**Table of band gaps for crystals of space group P3m1**

This table collects calculated band gaps for 11 crystals of space group P3m1, obtained with PBE in VASP. The mean atomic mass follows from the chemical formula alone.

```
crystal      mean atomic mass (u)  band gap (eV)
Si5C19                         15           0.00
Ga3P                           60           0.00
TaF                           100           0.00
Sn2H3Br                        53           0.00
MgGe3N                         51           0.00
YIn3N4                         61           0.34
PtSO                           81           0.92
Mg5CdSe6                       59           1.69
Zn9BeCd2S12                    50           1.92
Tl3ICl2                       135           2.81
HfSi3O8                        33           4.48
```

In this set, the mean atomic mass does not follow the band gap in any clear way. The band gaps from PBE usually fall below the measured band gaps.